**Electronic permittivity and volume per atom for a set of crystals that contain nitrogen**

The table lists the electronic permittivity and volume per atom of 6 crystals that contain nitrogen, calculated with PBEsol in Quantum ESPRESSO 7.5.

| crystal | structure | electronic relative permittivity | volume per atom (Å³) |
|---|---|---|---|
| ScAl2N3 | P3m1 | 5.6 | 11.691 |
| ScInN2 | Pmm2 | 9.5 | 11.845 |
| NaNO3 | R-3c | 2.3 | 12.462 |
| Li2SiN2 | I4/mmm | 4.5 | 13.631 |
| Al3As2N | Cmc2_1 | 9.4 | 17.594 |
| SrCa2N2 | P-3m1 | 6.1 | 18.070 |

In this table, the electronic permittivity and the volume per atom show no clear relation to each other. For ScInN2 the electronic permittivity is 9.5 and for Al3As2N it is 9.4, almost the same. Their volume per atom, at 11.845 Å³ and 17.594 Å³, is clearly different.